# Lattice parameter c and minimum optical phonon frequency for crystals of space group Pca2_1

Listed here are 6 crystals of space group Pca2_1 with their lattice parameter c and minimum optical phonon frequency. All values were calculated with r2SCAN in the unnamed plane-wave code.

```json
[
  {"crystal": "HfS2", "c (Å)": 6.15, "min. optical phonon at Γ (cm⁻¹)": 71},
  {"crystal": "HfSe2", "c (Å)": 6.47, "min. optical phonon at Γ (cm⁻¹)": 61},
  {"crystal": "ZrO2", "c (Å)": 5.10, "min. optical phonon at Γ (cm⁻¹)": 121},
  {"crystal": "ZrS2", "c (Å)": 6.18, "min. optical phonon at Γ (cm⁻¹)": 92},
  {"crystal": "TiS2", "c (Å)": 5.88, "min. optical phonon at Γ (cm⁻¹)": 117},
  {"crystal": "HfO2", "c (Å)": 5.06, "min. optical phonon at Γ (cm⁻¹)": 122}
]
```

For lattice parameter c, the extremes are HfSe2 with 6.47 Å and HfO2 with 5.06 Å. On the whole, the minimum optical phonon frequency runs against the lattice parameter c, with a larger lattice parameter c usually accompanied by a lower minimum optical phonon frequency. This does not hold for ZrS2 and HfS2. The lattice parameter c of ZrS2 is larger (6.18 Å against 6.15 Å), while its minimum optical phonon frequency is higher (92 cm⁻¹ against 71 cm⁻¹). A mean lattice parameter c of 6.07 Å holds for the 3 crystals that contain sulfur, against 5.54 Å for all others.